The table below lists minimum direct gaps for 10 crystals that contain nitrogen. These are calculated values, obtained with PW91 using FLEUR MaX-R8.1. Before these calculations, the structures had been relaxed with a different method, r2SCAN. The average atomic mass is just a consequence of the composition, so it is not an output of the calculations.

```
crystal          minimum direct gap (eV)  mean atomic mass (u)
Sc5In2N7 (C2/m)                     0.92                    39
RbNbN2 (R-3m)                       1.29                    52
Sc2AlN3 (Immm)                      1.61                    26
AlBN2 (R3m)                         4.08                    16
NaNbN2 (R-3m)                       1.34                    36
AlN (P6_3/mmc)                      3.52                    20
NbAgN2 (R-3m)                       1.10                    57
Ga3InN4 (P3m1)                      0.74                    48
LiNbN2 (R-3m)                       1.39                    32
Ga3AlN4 (P3m1)                      2.37                    37
```

AlBN2 has the largest minimum direct gap, at 4.08 eV, while Ga3InN4 has the smallest, at 0.74 eV. On the whole, the minimum direct gap goes down as the mean atomic mass goes up: where the mean atomic mass is higher, the minimum direct gap is usually smaller. An example that does not fit is RbNbN2 against Sc5In2N7: 52 u against 39 u in mean atomic mass, but 1.29 eV against 0.92 eV in minimum direct gap, so the minimum direct gap of RbNbN2 is larger. The mean minimum direct gap is 2.90 eV for the 4 crystals that contain aluminium and 1.13 eV for all the others.